## A table of Young's modulus, density, Grüneisen parameter and longitudinal speed of sound for crystals of space group P-4m2

To get a feel for how such data can be read, we start from a table of 13 crystals of space group P-4m2. Their Young's modulus, density, Grüneisen parameter and longitudinal speed of sound were calculated with PET-OMAD-S in UPET.

\begin{tabular}{lrrrr}
\hline
crystal & Young's modulus (GPa) & density (g/cm³) & Grüneisen parameter at 300 K & longitudinal speed of sound (km/s) \\
\hline
InB3P4 & 184.5 & 3.95 & 0.69 & 7.529 \\
ZrHfNi2Sn2 & 177.8 & 9.34 & 1.55 & 4.848 \\
ZrTiNi2Sn2 & 174.4 & 7.68 & 1.55 & 5.265 \\
Sc2NiPdSb2 & 137.6 & 7.05 & 1.58 & 4.992 \\
Be2TeS & 120.5 & 4.11 & 1.18 & 5.789 \\
AlGa3P4 & 111.5 & 3.70 & 0.57 & 6.108 \\
Al4AsP3 & 104.5 & 2.72 & 0.45 & 7.000 \\
YGaN2 & 84.0 & 5.37 & 0.50 & 5.726 \\
AlGa2InAs4 & 81.1 & 5.00 & 0.60 & 4.558 \\
ZnHgS2 & 63.0 & 6.22 & 0.66 & 3.981 \\
AlIn3Sb4 & 54.8 & 5.38 & 0.47 & 3.640 \\
GeSnPb2 & 37.9 & 7.23 & 0.39 & 2.803 \\
Mg2TeSe & 29.9 & 3.58 & 0.15 & 3.846 \\
\hline
\end{tabular}

- Reading down the column, we find that the longitudinal speed of sound is highest for InB3P4, at 7.529 km/s, and lowest for GeSnPb2, at 2.803 km/s.
- The longitudinal speed of sound and the Young's modulus generally go up together here: where the longitudinal speed of sound is higher, the Young's modulus is usually higher too.
- The comparison of Al4AsP3 with ZrHfNi2Sn2 goes against the trend. Although Al4AsP3 has the higher longitudinal speed of sound of the two, 7.000 km/s rather than 4.848 km/s, its Young's modulus is lower: 104.5 GPa against 177.8 GPa.
- Averaged over the 3 crystals that contain phosphorus, the longitudinal speed of sound is 6.879 km/s. For all the other crystals, the average is 4.545 km/s.

These results do not tell us whether all of the crystals can really be made. Some of them have so far appeared only in calculations.